Gap between filled and empty levels, outward shift of the neighbours and maximum shift of a host atom of point defects in crystals that contain tin

We calculated the gap between filled and empty levels, outward shift of the neighbours and maximum shift of a host atom of 16 point defects in crystals that contain tin with PBEsol, using GPAW 26.7.0. The results are collected in the table.

| crystal | crystal structure | defect | gap between filled and empty levels (eV) | mean outward shift of neighbours (Å) | max. shift of a host atom (Å) |
|---|---|---|---|---|---|
| SnSeS | R3m | Se-on-Sn antisite (site 2 of 2), cell of 24 atoms | 0.44 | −0.039 | 0.06 |
| SnSe | rock salt | Sn vacancy, cell of 31 atoms | 0.00 | 0.020 | 0.06 |
| Ge3Sn3N8 | Imm2 | Ge-on-Sn antisite (4-fold site), cell of 28 atoms | 0.43 | −0.110 | 0.11 |
| YAuSn | half-Heusler | Sn-on-Au antisite, cell of 24 atoms | 0.00 | 0.112 | 0.12 |
| Si5Ge6Sn | Cm | Sn-on-Ge antisite (site 5 of 6), cell of 36 atoms | 0.27 | 0.124 | 0.13 |
| Si5SnC6 | P3m1 | C vacancy (site 4 of 6), cell of 47 atoms | 0.00 | 0.007 | 0.15 |
| SnPbTeS | R3m | S vacancy, cell of 27 atoms | 0.08 | −0.081 | 0.15 |
| CdHgSnS4 | I-4 | Sn-on-Hg antisite, cell of 35 atoms | 0.56 | 0.190 | 0.19 |
| Si5Ge5Sn2 | Cm | Sn-on-Si antisite (site 1 of 5), cell of 36 atoms | 0.07 | 0.177 | 0.19 |
| Si4SnC5 | I-4 | C-on-Si antisite, cell of 30 atoms | 1.51 | −0.232 | 0.24 |
| Ge3SnO8 | Cmmm | O vacancy (site 2 of 3), cell of 23 atoms | 1.36 | −0.081 | 0.32 |
| Sn4Se3S5 | Cm | Se vacancy (site 2 of 3), cell of 23 atoms | 0.38 | 0.049 | 0.55 |
| ZrSnS4 | Imma | Sn-on-S antisite (next to 2 Sn and 1 Zr), cell of 24 atoms | 0.46 | 0.086 | 0.59 |
| Si8Ge3Sn | P3m1 | Ge vacancy (site 2 of 3), cell of 35 atoms | 0.00 | −0.411 | 0.65 |
| Hf2Sn2SeS7 | Cm | Hf vacancy, cell of 23 atoms | 0.18 | 0.050 | 0.96 |
| SiGe2Sn | Cm | Sn vacancy (site 2 of 3), cell of 35 atoms | 0.00 | −0.686 | 2.05 |

Across the table, the gap between filled and empty levels gave no clear indication of the outward shift of the neighbours.